The table below gives the density and volume per atom of 9 crystals that contain nickel, calculated with r2SCAN in VASP 6.6.1. The mean atomic mass comes from the formula of each crystal rather than from the calculations.

```
crystal	structure	mean atomic mass (u)	density (g/cm³)	volume per atom (Å³)
Co2Ni2RuSi10	I4mm	41.1	5.22	13.10
Co2NiRuSi8	Cmmm	41.9	5.28	13.18
CoNiRuSi6	I4mm	43.0	5.35	13.36
ZrNi2PdSi4	Pm	53.4	6.22	14.27
CoNi2PdSi4	Pm	49.4	6.55	12.51
La2NiO4	I4/mmm	57.2	7.10	13.38
Ga3Ni2	P-3m1	65.3	8.00	13.56
MgNiBi	half-Heusler	97.3	8.12	19.91
Ta2Ni	I4/mcm	140.2	15.03	15.49
```

On the whole, the mean atomic mass and the density rise together: a higher mean atomic mass mostly goes with a higher density. Compare ZrNi2PdSi4 with CoNi2PdSi4: the mean atomic mass is 53.4 u for ZrNi2PdSi4 and 49.4 u for CoNi2PdSi4, so ZrNi2PdSi4 has the higher mean atomic mass. Its density, however, is lower, 6.22 g/cm³ against 6.55 g/cm³. ZrNi2PdSi4 has heavier atoms than CoNi2PdSi4, yet it is less dense. This is explained by its volume per atom of 14.27 Å³, compared with 12.51 Å³, as density is mass over volume per atom.